Point defects in crystals that contain germanium: change in volume per atom, maximum gap near the Fermi level and distance to the site's neighbours

This screening covers 10 point defects in crystals that contain germanium. For each crystal, the change in volume per atom, maximum gap near the Fermi level and distance to the site's neighbours were computed at the PBE level using Quantum ESPRESSO 7.5.

```
crystal    crystal structure                      defect  change in volume (%)  max. gap near the Fermi level (eV)  mean distance to neighbours (Å)
GeO2                  P3_121  Br-doped, cell of 27 atoms                 9.679                                 2.5                             2.46
Si5Ge                   P3m1   P-doped, cell of 36 atoms                -0.729                                 0.3                             2.34
SiGeN2O                   Cm   S-doped, cell of 30 atoms                 2.526                                 2.4                             2.28
Si2GeN4               P2_1/m                     6.25% S                 5.396                                 2.7                             2.23
Si3Ge3N8                  Pm   S-doped, cell of 28 atoms                 6.134                                 2.1                             2.19
HfGeO4                  Cmmm  In-doped, cell of 24 atoms                 4.185                                 2.1                             2.18
MgGeO3                  C2/c                    12.5% Li                -0.062                                 2.5                             2.14
SiGeO4                  Cmmm                      25% Sb                 8.961                                 1.3                             2.06
Ge3Sn3N8                  C2  Al-doped, cell of 28 atoms                 0.463                                 0.4                             1.89
ZrHfGe2O8                I-4  Si-doped, cell of 24 atoms                -1.523                                 4.0                             1.68
```

Within this set, the distance to the site's neighbours does not follow the maximum gap near the Fermi level in any evident way.